The table lists the distance to the site's neighbours and change in volume per atom of 6 vanadium-doped crystals that contain boron, calculated with r2SCAN in VASP 6.6.1.

```
crystal  crystal structure                     defect  mean distance to neighbours (Å)  change in volume (%)
AlMoB                 Cmcm  V-doped, cell of 30 atoms                            2.300                 −0.60
BPO4                   I-4  V-doped, cell of 30 atoms                            1.706                  4.67
MnB2                P6/mmm  V-doped, cell of 24 atoms                            2.300                  0.00
HfTiB4              P6/mmm  V-doped, cell of 24 atoms                            2.368                 −1.11
HfB2                P6/mmm  V-doped, cell of 24 atoms                            2.459                 −2.28
ZrB2                P6/mmm  V-doped, cell of 24 atoms                            2.485                 −2.73
```

At the extremes of change in volume per atom lie V-doped BPO4, with 4.67 %, and V-doped ZrB2, with −2.73 %. In most cases, the change in volume per atom is smaller where the distance to the site's neighbours is larger.